**Bulk modulus, density and mean nearest-neighbour distance of crystals that contain tin**

Consider the 8 crystals that contain tin in the table below, whose bulk modulus, density and mean nearest-neighbour distance have been obtained from WC calculations run in GPAW 26.7.0. The mean atomic mass is simply obtained from the formula of each crystal, not from the calculations.

```
crystal     structure  bulk modulus (GPa)  density (g/cm³)  mean atomic mass (u)  mean nearest-neighbour distance (Å)
CuSnPF         P4/mmm                79.2            5.703                 58.06                               2.2348
Si2GeSn         P-4m2                70.4            4.263                 61.88                               2.4729
SiSn      zinc blende                62.0            4.526                 73.40                               2.5958
HfNiSn   half-Heusler               140.4           10.691                118.63                               2.6184
ZrNiSn   half-Heusler               134.9            7.973                 89.54                               2.6289
GeSn      zinc blende                53.0            5.562                 95.67                               2.6472
Ti3Sn      Cu3Au type               123.6            6.253                 65.58                               2.9095
Mg2Sn    antifluorite                44.2            3.629                 55.77                               2.9187
```

As a rule, though not without exceptions, a higher density goes together with a higher bulk modulus in this table. GeSn and Si2GeSn go against this tendency. GeSn has the higher density (5.562 g/cm³ against 4.263 g/cm³), yet its bulk modulus is lower: 53.0 GPa against 70.4 GPa. Of all the crystals in the table, HfNiSn has the highest bulk modulus, 140.4 GPa, and Mg2Sn the lowest, 44.2 GPa.